### Calculated ionisation energy, electron affinity and band gap of films that contain gallium

The values in the table are not measured but calculated: ionisation energy, electron affinity and band gap for 12 films that contain gallium, obtained with HSE06@PBE in GPAW 26.7.0. These calculations start from structures that had already been relaxed with PBE.

```
crystal          crystal structure    film  ionisation energy (eV)  electron affinity (eV)  band gap (eV)
AlGaInP3(11-20)               P3m1   6.0 Å                   5.930                    4.62            1.3
InGaZnO4(11-20)                R3m   8.4 Å                   7.496                    4.57            2.9
GaIn2AsP2(100)                Imm2   6.2 Å                   5.591                    4.34            1.2
Ga3InP4(11-20)                P3m1   5.9 Å                   6.019                    4.23            1.8
GaN(110)               zinc blende   4.8 Å                   6.445                    4.17            2.3
AlGaO3(100)                   C2/m  15.7 Å                   8.122                    3.92            4.2
AlGa5As6(010)                   Cm  12.2 Å                   5.346                    3.77            1.6
Ga6As5P(010)                    Cm  12.1 Å                   5.305                    3.70            1.6
GaAlP2(11-20)                 P3m1   9.7 Å                   6.067                    3.67            2.4
GaAlN2(010)                     Cm   4.8 Å                   6.319                    3.58            2.7
Ca4LiGaAs4(010)                 Cm   6.4 Å                   3.965                    3.02            0.9
CsGaS2(001)                   C2/c  16.6 Å                   6.005                    2.31            3.7
```

The ionisation energy ranges from 3.965 eV for Ca4LiGaAs4(010) up to 8.122 eV for AlGaO3(100). Crystals with a higher ionisation energy mostly have a larger band gap as well. Check GaN(110) and CsGaS2(001) for yourself. GaN(110) has the higher ionisation energy (6.445 eV, against 6.005 eV for CsGaS2(001)), yet its band gap (2.3 eV) is smaller than that of CsGaS2(001) (3.7 eV). The ionisation energy is 5.930 eV for AlGaInP3(11-20) and 6.005 eV for CsGaS2(001), nearly the same. The band gap, however, is 1.3 eV for the first and 3.7 eV for the second. Splitting the table helps: the 4 crystals that contain arsenic average 5.052 eV in ionisation energy, while the others average 6.550 eV.